## A table of minimum direct gap and ionisation energy for films with (100) faces

Using PBE as implemented in GPAW 26.7.0, we computed the minimum direct gap and ionisation energy of 10 films with (100) faces, and the table shows them side by side.

```
crystal	crystal structure	film	minimum direct gap (eV)	ionisation energy (eV)
WO3(100)	P4/ncc	10.7 Å	1.266	8.51
SnO2(100)	–	7 Å, O at the surface	1.659	8.00
TiO2(100)	I4_1/amd	7.6 Å	2.814	7.19
HfTiO4(100)	Pmma	5.9 Å	2.563	6.51
GaAlN2(100)	Pmn2_1	9.5 Å	2.317	5.88
Cd3Se2S(100)	Imm2	4.3 Å	2.155	5.83
Al3Ga2As5(100)	Imm2	4.1 Å	1.839	5.48
Ga2TeS2(100)	I4_1md	7.2 Å	2.059	5.29
SiGe(100)	Pmna	6.0 Å, H-capped	1.433	4.76
Na4MgTe2Cl2(100)	I4/mmm	11.8 Å	1.871	4.30
```

As far as this table goes, ionisation energy and minimum direct gap appear unrelated. The highest ionisation energy in the table belongs to WO3(100), at 8.51 eV, and the lowest ionisation energy to Na4MgTe2Cl2(100), at 4.30 eV. The 4 crystals that contain oxygen have a mean ionisation energy of 7.55 eV, against 5.26 eV for the rest.